Each of the 8 point defects in crystals that contain tin below appears with its outward shift of the neighbours and defect formation energy. The values come from calculations with r2SCAN in GPAW 26.7.0.

| crystal | crystal structure | defect | mean outward shift of neighbours (Å) | defect formation energy (eV) |
|---|---|---|---|---|
| SiGeSn | P3m1 | Ge vacancy (next to 4 Sn), cell of 23 atoms | -0.245 | 1.8 |
| Si2GeSn | P3m1 | Si-on-Sn antisite, cell of 36 atoms | -0.169 | -0.4 |
| CdCu2SnTe4 | I-42m | Cu vacancy, cell of 31 atoms | -0.087 | 0.4 |
| SiGeSn2O8 | Immm | Ge-on-Sn antisite, cell of 24 atoms | -0.086 | 0.4 |
| ZrSnS4 | Pc | S-on-Sn antisite, cell of 24 atoms | 0.015 | 2.6 |
| YAuSn | half-Heusler | Y-on-Au antisite, cell of 24 atoms | 0.113 | 4.5 |
| Si3SnO8 | Cmmm | Si vacancy (site 1 of 2), cell of 23 atoms | 0.154 | 14.0 |
| Si4SnC5 | I-4 | Sn-on-C antisite (next to 4 Si), cell of 40 atoms | 0.385 | 6.9 |

A larger outward shift of the neighbours usually goes with a higher defect formation energy, although the trend is not strict. Compare the Cu vacancy in CdCu2SnTe4 with the Ge vacancy in SiGeSn: the outward shift of the neighbours of the Cu vacancy in CdCu2SnTe4, -0.087 Å, exceeds that of the Ge vacancy in SiGeSn, -0.245 Å, yet the defect formation energy of the Cu vacancy in CdCu2SnTe4, 0.4 eV, is lower than the 1.8 eV of the Ge vacancy in SiGeSn.

At the top of the range in defect formation energy stands the Si vacancy in Si3SnO8 with 14.0 eV. At the bottom stands the Si-on-Sn antisite in Si2GeSn with -0.4 eV. A mean defect formation energy of 0.6 eV characterizes the 3 crystals that contain germanium, while the remaining crystals average 5.7 eV.